The mean nearest-neighbour distance and formation energy of 9 crystals that contain carbon are given below. These values come from calculations with PET-OMAD-S in UPET 0.3.1. One column is not a calculated result. The mean atomic mass follows from the formula of each crystal.

| crystal | structure | mean atomic mass (u) | mean nearest-neighbour distance (Å) | formation energy (eV/atom) |
|---|---|---|---|---|
| Si5C3 | P-4m2 | 22.06 | 1.95 | -0.001 |
| Si13C | R3 | 26.94 | 2.19 | 0.043 |
| SiGe5C4 | Cm | 43.93 | 1.92 | 0.744 |
| TiNbC | P3m1 | 50.93 | 2.13 | -0.644 |
| Ge7C | C2/m | 65.05 | 2.18 | 0.244 |
| Si3Ge3PbC | P3m1 | 65.17 | 2.25 | 0.317 |
| Ta3VMoC5 | R3m | 74.98 | 2.17 | -0.485 |
| HfTa2C3 | I4/mmm | 96.07 | 2.22 | -0.825 |
| GePb2C | P3m1 | 124.76 | 2.42 | 1.033 |

Look at the column for the mean nearest-neighbour distance. Its largest entry, 2.42 Å, is that of GePb2C. Its smallest entry, 1.92 Å, is that of SiGe5C4. There is a general trend between the mean nearest-neighbour distance and the mean atomic mass. It is not strict, but a larger mean nearest-neighbour distance mostly means a higher mean atomic mass. An example against the trend is Si13C compared with TiNbC. With 2.19 Å against 2.13 Å, Si13C has the larger mean nearest-neighbour distance. Its mean atomic mass, however, is lower: 26.94 u against 50.93 u.